**Crystals of space group P-3m1 compared by density of states near the Fermi level and mean nearest-neighbour distance**

Below are the density of states near the Fermi level and mean nearest-neighbour distance of 14 crystals of space group P-3m1, all calculated in VASP at the PBEsol level.

| crystal | DOS within 0.2 eV of the Fermi level (states/eV per atom) | mean nearest-neighbour distance (Å) |
|---|---|---|
| NiAg2PdSn4 | 0.40 | 2.6597 |
| Ru3Si2 | 1.03 | 2.4188 |
| TaV2N3 | 0.71 | 2.0775 |
| Ta5VC4 | 0.64 | 2.1415 |
| Nb3P2C | 0.52 | 2.3629 |
| In2NiPdSn4 | 0.42 | 2.6883 |
| V3WAs4 | 0.54 | 2.4788 |
| Zr2TiN3 | 0.34 | 2.2067 |
| NbMo3N4 | 0.46 | 2.1684 |
| HfTi2N3 | 0.35 | 2.1431 |
| VCo2N3 | 0.81 | 1.9831 |
| GaIn2Sb3 | 0.58 | 2.9316 |
| TiTaAlC | 0.27 | 2.3106 |
| CrW2 | 0.88 | 2.5601 |

The highest density of states near the Fermi level belongs to Ru3Si2 (1.03 states/eV per atom), the lowest to TiTaAlC (0.27 states/eV per atom). No clear link between mean nearest-neighbour distance and density of states near the Fermi level appears in these values. The 3 crystals that contain titanium have a mean density of states near the Fermi level of 0.32 states/eV per atom, the others one of 0.64 states/eV per atom.